**Calculated maximum zone-centre phonon frequency without LO shift, band gap and volume per atom of crystals that contain gallium**

The values in the table are not measured but calculated: maximum zone-centre phonon frequency without LO shift, band gap and volume per atom for 6 crystals that contain gallium, obtained with PBEsol in the unnamed code.

```
crystal      structure  max. phonon at Γ, no LO shift (cm⁻¹)  band gap (eV)  volume per atom (Å³)
AlGa2In3Sb6         C2                                291.55            0.0                31.606
Zn2GaCuTe4       I-42m                                200.06            0.7                27.311
GaIn5BiP5         Pmm2                                320.35            0.0                26.233
Ga3In4As7          R3m                                258.00            0.0                25.829
Ga3AsP2          P-4m2                                372.45            1.2                20.920
GaAlN2            R-3m                                684.41            2.3                 8.842
```

Here the volume per atom and the maximum zone-centre phonon frequency without LO shift tend to move in opposite directions. Check AlGa2In3Sb6 and Zn2GaCuTe4 for yourself. AlGa2In3Sb6 has the larger volume per atom (31.606 Å³, against 27.311 Å³ for Zn2GaCuTe4), yet its maximum zone-centre phonon frequency without LO shift (291.55 cm⁻¹) is higher than that of Zn2GaCuTe4 (200.06 cm⁻¹). In this set, no crystal has a maximum zone-centre phonon frequency without LO shift above that of GaAlN2 (684.41 cm⁻¹), and none has one below that of Zn2GaCuTe4 (200.06 cm⁻¹).